Computed formation energy and mean nearest-neighbour distance of crystals of space group Cm

The following table gives the formation energy and mean nearest-neighbour distance of 9 crystals of space group Cm. The values are results of PBEsol calculations carried out in VASP 6.6.1.

| crystal | formation energy (eV/atom) | mean nearest-neighbour distance (Å) |
|---|---|---|
| In5As3P2 | -0.20 | 2.5833 |
| Ga3In3Sb4As2 | -0.11 | 2.6007 |
| In5Ag4Au2Sn | -0.04 | 2.8293 |
| Ag4TeSeS4 | -0.03 | 2.6063 |
| In6SbAs3P2 | -0.16 | 2.5985 |
| Y3ScGaInN6 | -1.24 | 2.2729 |
| TiCu4GeSe6 | -0.37 | 2.3761 |
| AlGa5P5N | -0.40 | 2.2186 |
| MgCu7O8 | -0.73 | 1.9159 |

On the whole, the formation energy is higher where the mean nearest-neighbour distance is larger. In5Ag4Au2Sn and Ag4TeSeS4 do not fit the pattern. With 2.8293 Å, In5Ag4Au2Sn has a larger mean nearest-neighbour distance than Ag4TeSeS4 with 2.6063 Å, yet the formation energy of In5Ag4Au2Sn (-0.04 eV/atom) is lower than that of Ag4TeSeS4 (-0.03 eV/atom). The highest formation energy belongs to Ag4TeSeS4 (-0.03 eV/atom) and the lowest to Y3ScGaInN6 (-1.24 eV/atom).